### Calculated density of states near the Fermi level and elastic constant C44 of crystals of space group Im-3m

Below are calculated values of density of states near the Fermi level and elastic constant C44 for 15 crystals of space group Im-3m. The calculations used PBEsol in the unnamed code.

```
crystal   DOS within 0.2 eV of the Fermi level (states/eV per atom)  C44 (GPa)
Mn3AlIr4                                                       0.65      165.7
Mn3AlCo4                                                       0.58      163.7
V3Mo5                                                          0.54       72.3
Fe4Co3Pd                                                       1.03      133.3
InNi4Ge3                                                       0.49       26.0
Sc4Al3Ru                                                       0.60       99.0
Ti3Mo5                                                         1.27       14.8
V3W5                                                           0.53       94.3
GaNi4Ge3                                                       0.42       27.5
Ta3Mo5                                                         0.50       80.9
TaW7                                                           0.42      143.0
V7Pt                                                           0.92       55.1
V7Rh                                                           1.19       27.5
MnNi4Ge3                                                       0.59       73.2
Mn3AlNi4                                                       0.80      123.1
```

No clear link between density of states near the Fermi level and elastic constant C44 appears here. Mn3AlCo4 and MnNi4Ge3 match closely in density of states near the Fermi level (0.58 states/eV per atom, 0.59 states/eV per atom). Their elastic constant C44 values of 163.7 GPa and 73.2 GPa do not.